### Sheets that contain tellurium: mean nearest-neighbour distance, ionisation energy, minimum direct gap and electron affinity

Below are the mean nearest-neighbour distance, ionisation energy, minimum direct gap and electron affinity for 8 sheets that contain tellurium. I computed every value with rev-vdW-DF2 in VASP.

```
crystal                      form  mean nearest-neighbour distance (Å)  ionisation energy (eV)  minimum direct gap (eV)  electron affinity (eV)
Hg4TeSO8             single layer                                1.824                   7.171                     2.14                   5.091
HgPbTe2              single layer                                2.910                   5.385                     0.45                   4.932
Sc2Te2Se             single layer                                2.829                   5.384                     0.94                   5.130
PbBi2Te4                 2 layers                                3.148                   5.213                     0.58                   4.634
In2Te5               single layer                                2.836                   5.162                     1.28                   4.114
MoTe2     turned 180°, Te over Mo                                2.729                   5.034                     1.08                   4.083
PbSb2Te4                 2 layers                                3.102                   4.963                     0.39                   4.577
WTe2      turned 180°, Te over Te                                2.735                   4.918                     1.13                   3.785
```

On the whole the minimum direct gap falls as the mean nearest-neighbour distance rises, with some exceptions. One exception is In2Te5: its mean nearest-neighbour distance is larger than that of MoTe2 (2.836 Å against 2.729 Å), yet its minimum direct gap is larger (1.28 eV against 1.08 eV). The mean nearest-neighbour distance of PbBi2Te4, 3.148 Å, is the largest mean nearest-neighbour distance here, while that of Hg4TeSO8, 1.824 Å, is the smallest mean nearest-neighbour distance.